The table lists the density, band gap and Poisson's ratio of 9 crystals of space group P-3m1 that contain sulfur, calculated with PBE+D3(BJ) in VASP 6.6.1.

| crystal | density (g/cm³) | band gap (eV) | Poisson's ratio |
|---|---|---|---|
| Al2S3 | 2.75 | 1.03 | 0.2640 |
| ZrTi2S6 | 3.63 | 0.00 | 0.1982 |
| Sc2Zn2S5 | 3.80 | 1.19 | 0.2649 |
| Sb2S3 | 4.67 | 0.36 | 0.2836 |
| In2S3 | 4.81 | 0.52 | 0.2821 |
| In2SeS | 5.07 | 0.56 | 0.2746 |
| HfSnS4 | 5.34 | 0.91 | 0.2258 |
| ReSeS | 9.16 | 0.00 | 0.2663 |
| PtSeS | 9.21 | 0.00 | 0.2127 |

Sb2S3 had the highest Poisson's ratio, at 0.2836, and ZrTi2S6 the lowest, at 0.1982. The Poisson's ratio and the band gap showed no evident connection across these crystals. With an almost equal Poisson's ratio, at 0.2640 and 0.2663, Al2S3 and ReSeS still differed in the band gap, at 1.03 eV and 0.00 eV.